**Results for the volume per atom and density of crystals of two elements**

Calculations with PBE in VASP gave the volume per atom and density for 10 crystals of two elements, which are tabulated below. The mean atomic mass in the table was obtained directly from the formula and not from the calculations.

| crystal | structure | volume per atom (Å³) | density (g/cm³) | mean atomic mass (u) |
|---|---|---|---|---|
| CuMo3 | Fm-3m | 15.0 | 9.7 | 88 |
| Cr5Ru | F-43m | 12.2 | 8.2 | 60 |
| Ho4S | P-3m1 | 28.1 | 8.2 | 138 |
| Tl2Br | R-3m | 34.3 | 7.9 | 163 |
| WS3 | Im-3m | 15.6 | 7.5 | 70 |
| VGe3 | Cu3Au type | 16.8 | 6.6 | 67 |
| InF7 | Fm-3m | 10.1 | 5.1 | 31 |
| YBe | P4/nmm | 19.6 | 4.1 | 49 |
| CdS2 | C2/m | 23.6 | 4.1 | 59 |
| Ti2C5 | P-3m1 | 9.4 | 3.9 | 22 |

A higher mean atomic mass was, as a rule, accompanied by a larger volume per atom. The tendency did not hold for CuMo3 compared with CdS2: with a higher mean atomic mass (88 u against 59 u), CuMo3 had a smaller volume per atom, 15.0 Å³ against 23.6 Å³. A further exception was found for Cr5Ru and YBe: Cr5Ru had the higher mean atomic mass (60 u against 49 u), yet its volume per atom of 12.2 Å³ was smaller than the 19.6 Å³ of YBe.